The table lists the Debye temperature and Fermi velocity of 8 crystals of two elements, calculated with LDA in the unnamed code.

```
crystal     structure  elastic Debye temperature (K)  mean Fermi velocity (×10⁵ m/s)
NbPt3      Cu3Au type                          305.2                           2.615
VPt3       Cu3Au type                          364.7                           2.721
CrN         rock salt                          691.1                           3.465
TaCu          WC type                          268.4                           4.893
TaN         NiAs type                          578.7                           4.933
OsO3        ReO3 type                          583.2                           7.468
TcO3        ReO3 type                          737.9                           7.759
Zn2Si    antifluorite                          277.4                          10.221
```

The highest Debye temperature in the table is found for TcO3 (737.9 K), the lowest for TaCu (268.4 K). No clear relation between the Debye temperature and the Fermi velocity is seen in this table.